**Calculation of volume per atom and density for crystals that contain phosphorus**

Calculations were carried out with the unnamed code at the PBE level for 10 crystals that contain phosphorus. The volume per atom and density obtained are listed below. The mean atomic mass was determined from the formula of each crystal, not from the calculations.

\begin{tabular}{lrrrr}
\hline
crystal & structure & volume per atom (Å³) & mean atomic mass (u) & density (g/cm³) \\
\hline
CoWP & Pnma & 12.21 & 91 & 12.408 \\
Co2NiPtP2 & P-62m & 12.00 & 72 & 10.001 \\
ZrHf3P3C & Amm2 & 16.80 & 91 & 9.040 \\
NbCrP & Pnma & 13.63 & 59 & 7.142 \\
AlIn2SbP2 & I4mm & 23.69 & 73 & 5.143 \\
InCuPI & I2\_12\_12\_1 & 28.11 & 84 & 4.967 \\
V2PBr & Amm2 & 18.06 & 53 & 4.891 \\
Zn3Sb2P4 & P-43m & 24.23 & 63 & 4.292 \\
AlInP2 & F-43m & 23.52 & 51 & 3.597 \\
ZnSiP2 & Pmn2\_1 & 19.50 & 39 & 3.309 \\
\hline
\end{tabular}

Among the crystals listed, the volume per atom is largest for InCuPI, at 28.11 Å³, and smallest for Co2NiPtP2, at 12.00 Å³. A tendency is observed for the volume per atom to be smaller where the density is higher. InCuPI goes against this: its density is higher than that of ZnSiP2 (4.967 g/cm³ against 3.309 g/cm³), yet its volume per atom is larger (28.11 Å³ against 19.50 Å³). The higher density of InCuPI compared with ZnSiP2 is obtained despite its larger volume per atom. The reason is the mean atomic mass, which is 84 u for InCuPI and 39 u for ZnSiP2. Density being mean atomic mass over volume per atom, the difference in mass decides the result. A further exception is observed for AlIn2SbP2 and V2PBr: the density of AlIn2SbP2 is higher (5.143 g/cm³ against 4.891 g/cm³), but its volume per atom is larger than that of V2PBr (23.69 Å³ against 18.06 Å³). Although a larger volume per atom is found for AlIn2SbP2 than for V2PBr, AlIn2SbP2 is the denser of the two. This is explained by the heavier atoms of AlIn2SbP2: the mean atomic mass is 73 u for AlIn2SbP2 against 53 u for V2PBr. As density is the mean atomic mass divided by the volume per atom, the heavier atoms outweigh the larger volume. Averaged over the 3 crystals that contain indium, the volume per atom is 25.11 Å³. For the remaining crystals, the average is 16.63 Å³.